### Crystals of three elements: calculated maximum atomic spin moments

Listed below are 19 crystals of three elements together with their maximum atomic spin moments, as calculated with HSE03 in VASP. All structures were first relaxed with PBE and then used as they were. The mean atomic mass column needs no calculation, since it is fixed by the formula of each crystal.

```
crystal          structure  max. spin moment of an atom (μB)  mean atomic mass (u)
TiAl3O6                 R3                             0.920                    22
MnSO4                 Cmcm                             4.625                    25
FeSO4                 Cmcm                             3.722                    25
V2Mn2O7               C2/m                             4.484                    29
ZnCo3F8               P2/m                             2.799                    33
CrInO3              Pna2_1                             2.916                    43
SrRuO3    cubic perovskite                             1.378                    47
TiIn3O6                 R3                             0.428                    49
HfVO4                 P2_1                             1.007                    49
LaFeS3    cubic perovskite                             3.806                    58
NaCrSe2               C2/m                             3.175                    58
CsCoCl3           P6_3/mmc                             2.665                    60
CsCuCl3           P6_3/mmc                             0.542                    61
Li2VTe2              P-4m2                             2.678                    64
Li2FeTe2             P-4m2                             3.587                    65
Mn2TeSe              P-4m2                             4.537                    79
CaMnTe2               C2/m                             4.483                    88
FePtGe2               P2_1                             2.765                    99
MnHgTe2              P-4m2                             4.420                   128
```

The mean atomic mass does not follow the maximum atomic spin moment in any recognisable way across this set.